**Computed maximum atomic spin moment, band gap on the k-point mesh and volume per atom for a set of crystals of space group C222**

For 13 crystals of space group C222, the maximum atomic spin moment, band gap on the k-point mesh and volume per atom were calculated with PBE+U, using VASP. The table collects the results. Gaps under 0.1 eV are given as zero. The mean atomic mass is not a calculated result. It follows directly from the formula.

```
crystal      max. spin moment of an atom (μB)  gap on the k-point mesh (eV)  mean atomic mass (u)  volume per atom (Å³)
BaV2O6                                   0.00                           2.9                    37                  16.6
Fe3CoSb8O16                              3.74                           1.9                    52                  16.5
NaCoGe2O6                                3.03                           1.6                    32                  16.5
CrTlSi2O6                                2.84                           1.4                    41                  16.0
LiMnGe2O6                                3.78                           1.9                    30                  15.2
Rb4MgFe3F12                              3.80                           3.4                    38                  15.0
GdY3V4O16                                6.84                           3.0                    37                  13.9
Lu3ScV4O16                               0.00                           2.9                    43                  12.8
Mn7Cr4CoO16                              4.58                           1.2                    32                  11.4
Mn3ZnCr8O16                              4.57                           2.7                    32                  11.2
Zn3CrFe8O16                              4.30                           0.8                    34                  11.2
Mg2ZnFe9O16                              4.30                           1.8                    31                  11.2
MnZn3Cr8O16                              4.57                           2.7                    33                  11.0
```

The volume per atom and the maximum atomic spin moment tend to move in opposite directions: a larger volume per atom usually comes with a smaller maximum atomic spin moment. The tendency does not hold for GdY3V4O16 and Zn3CrFe8O16. The volume per atom of GdY3V4O16 is larger (13.9 Å³ against 11.2 Å³), but its maximum atomic spin moment is larger (6.84 μB against 4.30 μB). The volume per atom hardly separates BaV2O6 from NaCoGe2O6 (16.6 Å³ against 16.5 Å³). Their maximum atomic spin moments, 0.00 μB and 3.03 μB, differ clearly.

These results say nothing about whether each crystal can be made, and some of the crystals exist only on paper.